**Calculated elastic constant C11, Poisson's ratio, mean nearest-neighbour distance and elastic constant C12 for crystals of space group Fm-3m**

The table below lists the elastic constant C11, Poisson's ratio, mean nearest-neighbour distance and elastic constant C12 of 12 crystals of space group Fm-3m, all calculated with PBE in VASP.

```
crystal     C11 (GPa)  Poisson's ratio  mean nearest-neighbour distance (Å)  C12 (GPa)
Cs2TaCl6        13.32            0.287                                2.721       6.51
Cs2ReCl6        13.93            0.279                                2.687       6.20
Cs2AlAgBr6      25.58            0.382                                2.854      20.81
Li3Ag           27.83            0.364                                2.791      25.24
Li3Pb           33.59            0.233                                2.911      21.17
Li3Ga           35.66            0.241                                2.750      22.52
Cs2NaGaF6       48.91            0.296                                2.243      28.74
ZrNbF6         240.45            0.370                                2.085      19.68
Ba2HfPbO6      241.40            0.255                                2.274      74.71
TaFe3          290.58            0.326                                2.552     174.44
BaSrTi2O6      294.77            0.233                                2.160     101.35
BaNb2PbO6      309.81            0.342                                2.220     106.12
```

The mean nearest-neighbour distance ranged from 2.085 Å for ZrNbF6 to 2.911 Å for Li3Pb, so these two crystals had the smallest and the largest mean nearest-neighbour distance in the set. A higher elastic constant C11 tended to go with a smaller mean nearest-neighbour distance in this set. Li3Pb did not follow this tendency. Its elastic constant C11 was higher than that of Cs2TaCl6 (33.59 GPa against 13.32 GPa), yet its mean nearest-neighbour distance was larger, at 2.911 Å against 2.721 Å.